The table below lists the calculated minimum direct gap, formation energy and volume per atom of 8 crystals that contain lead. All values were obtained with PBEsol in VASP.

| crystal | structure | minimum direct gap (eV) | formation energy (eV/atom) | volume per atom (Å³) |
|---|---|---|---|---|
| CdPbS2 | Cm | 1.4 | -0.532 | 22.569 |
| Nb2SnPb3O9 | Cm | 1.4 | -1.936 | 14.673 |
| Cs4SnPbCl12 | P4/mmm | 1.6 | -1.499 | 31.094 |
| Sr2ZrTi2SnPb2O12 | I4mm | 1.8 | -2.638 | 12.995 |
| Pb2P2S7 | C2 | 1.9 | -0.373 | 23.865 |
| Pb2TeO5 | C2/c | 2.3 | -1.226 | 14.700 |
| HfAl2PbO6 | R32 | 3.1 | -2.664 | 10.368 |
| Pb3P2O8 | R-3m | 3.4 | -1.959 | 13.344 |

The largest volume per atom in the table belongs to Cs4SnPbCl12 (31.094 Å³), the smallest to HfAl2PbO6 (10.368 Å³). Crystals with a larger volume per atom tend, on the whole, to have a higher formation energy as well. One departure from the rule concerns Cs4SnPbCl12 and CdPbS2. Although Cs4SnPbCl12 has the larger volume per atom (31.094 Å³, compared with 22.569 Å³), its formation energy of -1.499 eV/atom is lower than the -0.532 eV/atom of CdPbS2. Averaged over the 5 crystals that contain oxygen, the volume per atom is 13.216 Å³. For the remainder, the average is 25.843 Å³.